## Record of Poisson's ratio, volume per atom, Debye temperature and elastic constant C12 for crystals that contain zirconium

The table below lists the Poisson's ratio, volume per atom, Debye temperature and elastic constant C12 of 15 crystals that contain zirconium, all calculated with PET-OMat-S+D3(BJ) in UPET.

| crystal | Poisson's ratio | volume per atom (Å³) | elastic Debye temperature (K) | C12 (GPa) |
|---|---|---|---|---|
| Cs4ZrHfBr12 (R-3m) | 0.3141 | 35.810 | 114.9 | 10 |
| ZrPtGe (half-Heusler) | 0.3343 | 19.339 | 305.1 | 135 |
| ZrPtSi (half-Heusler) | 0.3193 | 18.606 | 333.1 | 122 |
| ZrTiCo2Bi2 (P-4m2) | 0.2790 | 18.555 | 326.6 | 106 |
| ZrTiCo2Sb2 (P-4m2) | 0.2641 | 17.356 | 410.4 | 111 |
| ZrSO (P2_13) | 0.3305 | 15.396 | 434.5 | 104 |
| ZrTiCo2As2 (P-4m2) | 0.2573 | 15.110 | 472.8 | 100 |
| ZrTiCo2P2 (P-4m2) | 0.2646 | 13.974 | 559.2 | 118 |
| Zr3Si3N8 (P-6) | 0.4034 | 13.459 | 323.0 | 115 |
| Zr3Ge3N8 (R3) | 0.1391 | 12.673 | 435.9 | 11 |
| MgZrN2 (R-3m) | 0.2144 | 11.283 | 730.8 | 100 |
| Zr3Si3N8 (R-3m) | 0.3676 | 10.872 | 533.7 | 182 |
| Li2ZrWO6 (R3) | 0.2392 | 10.825 | 540.2 | 53 |
| Li2ZrSeO6 (R3) | 0.2378 | 9.981 | 670.9 | 60 |
| Li2ZrSO6 (R3) | 0.2272 | 9.201 | 776.6 | 49 |

In most cases, a crystal with a higher elastic constant C12 also showed a higher Poisson's ratio. Against this tendency, the Poisson's ratio of MgZrN2 (0.2144) was lower than that of Cs4ZrHfBr12 (0.3141), even though MgZrN2 had the higher elastic constant C12 (100 GPa against 10 GPa). At the top of the range for elastic constant C12 stood Zr3Si3N8 (R-3m) with 182 GPa, and at the bottom stood Cs4ZrHfBr12 with 10 GPa. The elastic constant C12 did not follow a single direction down the group: ZrTiCo2P2 118 GPa, ZrTiCo2As2 100 GPa, ZrTiCo2Sb2 111 GPa, ZrTiCo2Bi2 106 GPa. Mean elastic constant C12: 140 GPa for the 3 crystals that contain silicon, 80 GPa for the others. The calculations left open whether each of these crystals can be made. Some were only ever described on paper.